Computed volume per atom and net spin moment per atom of selected crystals that contain tungsten

We calculated the volume per atom and net spin moment per atom of 14 crystals that contain tungsten with rev-vdW-DF2, using VASP. The results are summarized in the table. The mean atomic mass is not a result of the calculations. It follows directly from the formula.

\begin{tabular}{lrrrr}
\hline
crystal & structure & mean atomic mass (u) & volume per atom (Å³) & net moment per atom (μB) \\
\hline
Re2W2Te7Se & P3m1 & 143 & 24.80 & 0.09 \\
V2W2Te7Se & P3m1 & 120 & 24.64 & 0.14 \\
Re3WTe6Se2 & P3m1 & 139 & 24.33 & 0.05 \\
VWTe2Se2 & P3m1 & 108 & 22.80 & 0.14 \\
V3WTe2Se6 & P3m1 & 89 & 21.44 & 0.21 \\
ReWSe4 & P-6m2 & 114 & 20.42 & 0.07 \\
V2WMoSe8 & P-6m2 & 84 & 20.30 & 0.14 \\
VW3Se3S5 & P3m1 & 83 & 18.75 & 0.06 \\
TaVW2S8 & Imm2 & 71 & 18.13 & 0.09 \\
ReWS4 & P-6m2 & 83 & 17.84 & 0.08 \\
VWMo2S8 & P-6m2 & 57 & 17.68 & 0.06 \\
NiPdW2O8 & Immm & 55 & 11.09 & 0.13 \\
V2WMoO8 & P-6m2 & 42 & 11.00 & 0.10 \\
NiWO4 & Cmmm & 51 & 10.56 & 0.25 \\
\hline
\end{tabular}

Across these entries, the net spin moment per atom and the mean atomic mass vary without an evident pattern between them. On average, the net spin moment per atom is 0.07 μB for the 4 crystals that contain sulfur, and 0.13 μB for the rest. Among these crystals, NiWO4 has the largest net spin moment per atom (0.25 μB) and Re3WTe6Se2 the smallest (0.05 μB).